For 12 films with (110) faces I calculated the band gap and ionisation energy with PBEsol, using SIESTA 5.4.2, and the following table sets out the results. For the structures I relied on a prior relaxation with PBE, a separate method from the one behind these numbers.

| crystal | crystal structure | film | band gap (eV) | ionisation energy (eV) |
|---|---|---|---|---|
| GaAs(110) | zinc blende | 10.2 Å | 0.880 | 4.9 |
| Al2O3(110) | C2/m | 5.7 Å | 3.774 | 7.3 |
| Sc2Si2O7(110) | C2/m | 10.3 Å | 3.997 | 7.1 |
| ScAlN2(110) | P4/mmm | 8.7 Å | 1.289 | 3.6 |
| ScN(110) | rock salt | 6.4 Å | 0.900 | 3.3 |
| Ba3ZnP2S(110) | P4/mmm | 16.5 Å | 0.554 | 2.8 |
| GaInN2(110) | I-42d | 3.4 Å | 1.528 | 5.5 |
| GaN(110) | zinc blende | 4.8 Å | 1.228 | 5.5 |
| MgSnP2(110) | I-42d | 4.2 Å | 1.483 | 5.5 |
| Sc3In2N5(110) | I4/mmm | 9.2 Å | 0.639 | 4.1 |
| GeSn(110) | zinc blende | 4.4 Å, H-capped | 1.533 | 4.9 |
| SiO2(110) | C222_1 | 13.2 Å | 1.389 | 6.6 |

The ionisation energy ranges from 2.8 eV for Ba3ZnP2S(110) up to 7.3 eV for Al2O3(110). If I compare two crystals from the table, the one with the higher ionisation energy more often than not has the larger band gap.

Not every pair fits. For SiO2(110) and GeSn(110) the ionisation energy is 6.6 eV and 4.9 eV, the band gap 1.389 eV and 1.533 eV, so SiO2(110) has the smaller band gap in spite of its higher ionisation energy. GaAs(110) and ScAlN2(110) break the tendency too. I get a higher ionisation energy for GaAs(110) (4.9 eV, compared with 3.6 eV for ScAlN2(110)), but the band gap of GaAs(110) is smaller, at 0.880 eV compared with 1.289 eV.